Formation energy and mean nearest-neighbour distance of crystals that contain lanthanum from calculation

Using the unnamed code, we computed the formation energy and mean nearest-neighbour distance of 14 crystals that contain lanthanum at the PBEsol level. The results are listed in the table.

```
crystal	structure	formation energy (eV/atom)	mean nearest-neighbour distance (Å)
La6InAg	P-6m2	-0.17	3.301
La2Al2I	P6_3/mmc	-0.87	2.965
La2Y2O	P4/mmm	-1.14	2.645
LaYPt4Ge4	P4mm	-0.95	2.628
LaTbCo4	F-43m	-0.14	2.628
LaNbSe4	I4_1/a	-1.06	2.516
ThLaIr6B4	P6/mmm	-0.68	2.389
La2ScInO6	R-3	-3.06	2.135
La2TiCdO6	Fm-3m	-2.72	2.116
LaAgO2	P6_3/mmc	-2.20	2.116
KLaTi2O6	I-42m	-3.11	2.078
LaFe2PbO6	R32	-1.87	2.043
LaY3Al4O12	Im-3m	-3.32	2.001
LaLuFe2O6	R32	-2.40	1.999
```

In general, the mean nearest-neighbour distance increases with the formation energy, so that a higher formation energy mostly goes along with a larger mean nearest-neighbour distance. For ThLaIr6B4 and La2Y2O the trend is reversed: ThLaIr6B4 has the higher formation energy of the two (−0.68 eV/atom against −1.14 eV/atom), while its mean nearest-neighbour distance is smaller (2.389 Å against 2.645 Å). The highest formation energy in the table belongs to LaTbCo4 (−0.14 eV/atom) and the lowest formation energy to LaY3Al4O12 (−3.32 eV/atom). For the 8 crystals that contain oxygen, we obtain a mean formation energy of −2.48 eV/atom, while the rest average −0.65 eV/atom.